I've put the formation energy and mean nearest-neighbour distance of 12 crystals of two elements into the table below. The figures come from r2SCAN calculations run in VASP 6.6.1. I worked out the mean atomic mass from each formula, so it isn't a product of the calculations.

| crystal | formation energy (eV/atom) | mean nearest-neighbour distance (Å) | mean atomic mass (u) |
|---|---|---|---|
| ZrTl (P4/nmm) | 0.02 | 3.0349 | 148 |
| Ta7Ni6 (R-3m) | -0.25 | 2.5580 | 125 |
| PbP (P4/mmm) | 0.60 | 2.8725 | 119 |
| MgCd5 (P-62m) | -0.03 | 2.9938 | 98 |
| LiCd3 (P6_3/mmc) | -0.20 | 2.9756 | 86 |
| LaS (rock salt) | -2.45 | 2.9416 | 85 |
| NiMo2 (I4/mmm) | 0.26 | 2.6437 | 84 |
| Ag2F (CdI2 type) | -0.86 | 2.4649 | 78 |
| Cu2Rh (P-3m1) | 0.03 | 2.5441 | 77 |
| CdS (zinc blende) | -0.80 | 2.5477 | 72 |
| Fe3As (Pm-3n) | -0.04 | 2.3799 | 61 |
| Sc2O3 (P4_2/mcm) | -3.43 | 2.0922 | 28 |

The table suggests that the mean nearest-neighbour distance tends to be larger in crystals whose mean atomic mass is higher, at least as a rule. The trend breaks down for Ta7Ni6 and LiCd3. Although Ta7Ni6 has the higher mean atomic mass of the two (125 u and 86 u), its mean nearest-neighbour distance is smaller than that of LiCd3 (2.5580 Å and 2.9756 Å). The same happens with Ag2F and CdS. Ag2F has the higher mean atomic mass, at 78 u compared with 72 u, and yet its mean nearest-neighbour distance is smaller, at 2.4649 Å compared with 2.5477 Å for CdS. ZrTl has the largest mean nearest-neighbour distance in the table, at 3.0349 Å, and Sc2O3 the smallest, at 2.0922 Å.